# Table of defect formation energy, outward shift of the neighbours, maximum gap near the Fermi level and maximum shift of a host atom for point defects in crystals that contain yttrium

This table gathers calculated defect formation energy, outward shift of the neighbours, maximum gap near the Fermi level and maximum shift of a host atom for 8 point defects in crystals that contain yttrium. The calculations were done in the unnamed plane-wave code with r2SCAN.

```
crystal,crystal structure,defect,defect formation energy (eV),mean outward shift of neighbours (Å),max. gap near the Fermi level (eV),max. shift of a host atom (Å)
Y2CS,R-3m,"Y vacancy, cell of 27 atoms",7.51,0.14,0.575,0.23
YSc4N5,C2/m,"Y vacancy, cell of 49 atoms",9.17,0.12,0.801,0.13
YScInN3,P3m1,"Sc-on-In antisite, cell of 24 atoms",-4.26,-0.04,1.332,0.05
YSc2Ga2N5,R-3m,"Y-on-Sc antisite, cell of 30 atoms",0.83,0.08,1.382,0.10
Y3ScAl4In4N12,P3m1,"Y-on-In antisite (site 1 of 2), cell of 24 atoms",-3.93,0.03,1.830,0.10
Y2TaNbO8,C2,"Nb vacancy, cell of 47 atoms",17.35,0.01,2.269,0.35
YScSiO5,C2,"O vacancy (site 9 of 10), cell of 31 atoms",6.16,-0.20,2.971,0.20
YScTa2O8,P2,"O vacancy (next to 1 Sc, 1 Ta and 1 Y), cell of 23 atoms",7.17,-0.03,3.183,0.14
```

The highest defect formation energy belongs to the Nb vacancy in Y2TaNbO8 (17.35 eV). The lowest defect formation energy belongs to the Sc-on-In antisite in YScInN3 (-4.26 eV). On the whole, the defect formation energy goes up with the maximum shift of a host atom: where the maximum shift of a host atom is larger, the defect formation energy tends to be higher too. The O vacancy in YScSiO5 and the Y vacancy in YSc4N5 go against this. Although the O vacancy in YScSiO5 has the larger maximum shift of a host atom of the two, 0.20 Å against 0.13 Å, its defect formation energy is lower, 6.16 eV against 9.17 eV. Averaged over the 4 crystals that contain nitrogen, the defect formation energy is 0.45 eV. For the rest it is 9.55 eV. Throughout, the defects carry no charge, and the atoms added or removed are exchanged with the pure elements.